Calculated values: maximum zone-centre phonon frequency without LO shift, formation energy, density and volume per atom of crystals that contain selenium

For 16 crystals that contain selenium, the table gives the maximum zone-centre phonon frequency without LO shift, formation energy, density and volume per atom as calculated with PBE in the unnamed code.

| crystal | max. phonon at Γ, no LO shift (cm⁻¹) | formation energy (eV/atom) | density (g/cm³) | volume per atom (Å³) |
|---|---|---|---|---|
| HgPb2Te2Se (P-3m1) | 119.7 | −0.297 | 8.4 | 31.456 |
| Sn4PbTe4Se (I4mm) | 135.1 | −0.325 | 6.4 | 32.740 |
| GaAgTeSe (P4/mmm) | 148.6 | −0.161 | 6.8 | 23.302 |
| CaZnGeSe3 (P-6) | 175.8 | −0.614 | 4.5 | 25.308 |
| SnPbSeS (R3m) | 180.8 | −0.487 | 6.6 | 27.596 |
| ZnCdTeSe (R3m) | 193.1 | −0.557 | 5.4 | 29.591 |
| ZnSe (zinc blende) | 194.5 | −0.710 | 5.1 | 23.552 |
| CeSeO (half-Heusler) | 216.6 | −1.841 | 6.2 | 21.099 |
| CdAu2GeSe4 (I-42m) | 230.2 | −0.196 | 6.9 | 27.039 |
| RbCa2AsSe (I-4m2) | 235.9 | −1.050 | 2.6 | 41.141 |
| Co2SeS (P-6m2) | 249.0 | −0.177 | 7.0 | 13.551 |
| Mg3ZnHg2Se6 (P3m1) | 303.6 | −0.796 | 5.1 | 27.589 |
| YNbSe2O2 (P-4m2) | 311.7 | −1.320 | 5.3 | 19.246 |
| MgZn3Se2S2 (P3m1) | 362.9 | −0.874 | 4.1 | 22.589 |
| CoAuSe2C2 (Pc) | 596.6 | 0.752 | 8.8 | 13.765 |
| SnSeO5 (Pnma) | 960.4 | −0.813 | 3.9 | 16.971 |

A higher density mostly goes with a higher formation energy. CeSeO runs against this tendency: its density is higher than that of CaZnGeSe3 (6.2 g/cm³ vs. 4.5 g/cm³), but its formation energy is lower (−1.841 eV/atom vs. −0.614 eV/atom).

HgPb2Te2Se is a further exception: its density is higher than that of GaAgTeSe (8.4 g/cm³ vs. 6.8 g/cm³), yet its formation energy is lower than that of GaAgTeSe (−0.297 eV/atom vs. −0.161 eV/atom). The density is highest for CoAuSe2C2 (8.8 g/cm³) and lowest for RbCa2AsSe (2.6 g/cm³). The mean density is 7.1 g/cm³ for the 3 crystals that contain lead and 5.5 g/cm³ for the others.

The calculations leave open whether all of these crystals can be made, and some of them exist only on paper.